### Crystals of four elements: density of states near the Fermi level and maximum atomic spin moment

We calculated the density of states near the Fermi level and maximum atomic spin moment of 9 crystals of four elements. The method was rSCAN, and the program was VASP. The crystal structures were relaxed beforehand with PBE+D3(BJ). The mean atomic mass is given for reference. It is obtained from the formula, not from the calculations.

| crystal | DOS within 0.2 eV of the Fermi level (states/eV per atom) | max. spin moment of an atom (μB) | mean atomic mass (u) |
|---|---|---|---|
| TaReSe3S (P3m1) | 0.603 | 0.5 | 106.02 |
| VReSeS3 (P3m1) | 0.487 | 0.8 | 68.72 |
| Ti2VTe3Se3 (P3m1) | 0.474 | 1.4 | 85.15 |
| VTeBrCl (Imm2) | 0.472 | 2.0 | 73.47 |
| Hf2VTe3Se3 (P3m1) | 0.394 | 1.6 | 114.18 |
| ReWSe3S (P3m1) | 0.394 | 0.8 | 106.50 |
| ReMoSeS3 (P3m1) | 0.377 | 0.7 | 76.22 |
| ReWSeS3 (P3m1) | 0.356 | 0.7 | 90.87 |
| VSBrCl (Imm2) | 0.250 | 1.5 | 49.59 |

Maximum atomic spin moment and mean atomic mass show no clear relation in this table. The 5 crystals that contain rhenium have a mean maximum atomic spin moment of 0.7 μB. For the others, the mean is 1.6 μB. The maximum atomic spin moment of VTeBrCl is the largest in this set, at 2.0 μB. At the other end, TaReSe3S has a maximum atomic spin moment of 0.5 μB.

The calculations do not establish that each crystal can be made. Some of the crystals exist only on paper.